The table covers 6 films with (0001) faces. Its columns give the ionisation energy and electron affinity. Every value comes from a calculation with PBE in ABINIT 10.8.3. The geometries were not relaxed in these runs. They had been relaxed with PBEsol before.

```
crystal	crystal structure	film	ionisation energy (eV)	electron affinity (eV)
Ge4Br(0001)	–	13 Å, H-capped, Br at the surface	5.364	5.2
Bi(0001)	R-3m	3.9 Å	4.652	4.1
SiSn(0001)	P6_3/mmc	20.7 Å, H-capped	4.499	4.1
Al3InO6(0001)	–	9 Å, In at the surface	4.522	2.4
Ge4H(0001)	–	13 Å, H-capped, H at the surface	4.342	4.1
Al2O3(0001)	R-3c	8.7 Å	6.638	1.8
```

The electron affinity is largest for Ge4Br(0001) and smallest for Al2O3(0001). The values are 5.2 eV and 1.8 eV. The ionisation energy and the electron affinity are not clearly related here. With 4.499 eV and 4.522 eV, the ionisation energy of SiSn(0001) and Al3InO6(0001) is nearly the same. The electron affinity of SiSn(0001) is 4.1 eV, that of Al3InO6(0001) is 2.4 eV.